Basal-plane Drude plasma energy, product of resistivity and mean free path and density for a set of crystals of space group P6_3mc that contain germanium

This table covers 8 crystals of space group P6_3mc that contain germanium. The columns give basal-plane Drude plasma energy, product of resistivity and mean free path and density, calculated with PBEsol using the unnamed plane-wave code.

```
crystal	basal-plane Drude plasma energy (eV)	resistivity × mean free path (×10⁻¹⁶ Ω m²)	density (g/cm³)
LiZnGe	5.13	11.0	5.1
LaCdGe	3.52	15.7	7.3
ZrNiGe	2.08	44.5	7.9
NbNiGe	1.45	21.6	8.8
LuCdGe	4.19	17.4	9.8
LuPdGe	4.38	11.5	10.7
HfNiGe	2.20	41.7	11.3
TaNiGe	1.48	22.0	12.2
```

For the product of resistivity and mean free path, LiZnGe marks the low end of the table and ZrNiGe the high end. Sorting by the basal-plane Drude plasma energy roughly sorts the crystals by the product of resistivity and mean free path in reverse. The tendency does not hold for ZrNiGe and NbNiGe. ZrNiGe has a higher basal-plane Drude plasma energy (2.08 eV vs. 1.45 eV). Its product of resistivity and mean free path is nonetheless larger (44.5 ×10⁻¹⁶ Ω m² vs. 21.6 ×10⁻¹⁶ Ω m²). The mean product of resistivity and mean free path is 32.5 ×10⁻¹⁶ Ω m² among the 4 crystals that contain nickel. It is 13.9 ×10⁻¹⁶ Ω m² among the others.